### Notes on films that contain zinc: electron affinity, ionisation energy, surface energy and minimum direct gap

Below are 9 films that contain zinc. For each, the electron affinity, ionisation energy, surface energy and minimum direct gap were calculated with r2SCAN, using GPAW.

```
crystal          crystal structure    film  electron affinity (eV)  ionisation energy (eV)  surface energy (J/m²)  minimum direct gap (eV)
Zn2CdS3(100)                Cmc2_1   5.9 Å                   3.572                     6.7                    0.5                      3.1
Zn3SO2(110)                 Cmc2_1  10.2 Å                   4.410                     6.6                    0.7                      2.2
Zn3SeS2(11-20)                P3m1   3.9 Å                   3.036                     6.2                    0.4                      3.2
ZnCdTe2(100)                Pmn2_1   9.0 Å                   3.378                     5.6                    0.2                      2.3
ZnHgTeSe(11-20)                R3m   6.5 Å                   4.198                     5.5                    0.3                      1.3
ZnSiN2(11-20)                 P3m1   9.1 Å                   3.738                     5.2                    1.2                      1.4
ZnAsS(010)                    Pnma   7.4 Å                   4.509                     5.0                    0.5                      0.5
MgZnO2(11-20)                P-6m2   5.2 Å                   3.159                     5.0                    1.3                      2.8
ZnSn2O3(100)                  C2/m   4.4 Å                   3.799                     4.7                    0.6                      1.0
```

Of all entries, Zn3SeS2(11-20) has the largest minimum direct gap (3.2 eV). At the other end stands ZnAsS(010), with 0.5 eV. On the whole, the minimum direct gap is smaller where the electron affinity is larger. This is a tendency, not a law. Compare Zn3SO2(110) and ZnSn2O3(100). The electron affinity of Zn3SO2(110) is larger, at 4.410 eV against 3.799 eV. Yet its minimum direct gap is larger: 2.2 eV against 1.0 eV.